**Minimum optical phonon frequency and density for a set of crystals of space group I4/m**

The table below lists the minimum optical phonon frequency and density of 7 crystals of space group I4/m, as calculated with MACE-MPA-0 in MACE.

\begin{tabular}{lrr}
\hline
crystal & min. optical phonon at Γ (cm⁻¹) & density (g/cm³) \\
\hline
Mg4ZnSe5 & -28.1 & 4.5 \\
La2AlRuO6 & -96.3 & 7.0 \\
LaTaPb2O6 & -118.8 & 8.8 \\
ZrHfPb2O6 & -78.0 & 9.0 \\
Ba2NbBiO6 & -44.2 & 6.8 \\
Ca2NiWO6 & -141.2 & 5.7 \\
HfRuPb2O6 & -43.6 & 9.7 \\
\hline
\end{tabular}

At one end of the range lies HfRuPb2O6, whose density of 9.7 g/cm³ is the highest in the table. At the other end lies Mg4ZnSe5, with 4.5 g/cm³. When the density is compared with the minimum optical phonon frequency, no consistent pattern is found for these crystals. A sign convention is used for the phonon frequencies in the table: an imaginary frequency is given as a negative number. A structure with such a frequency is not stable in the form shown.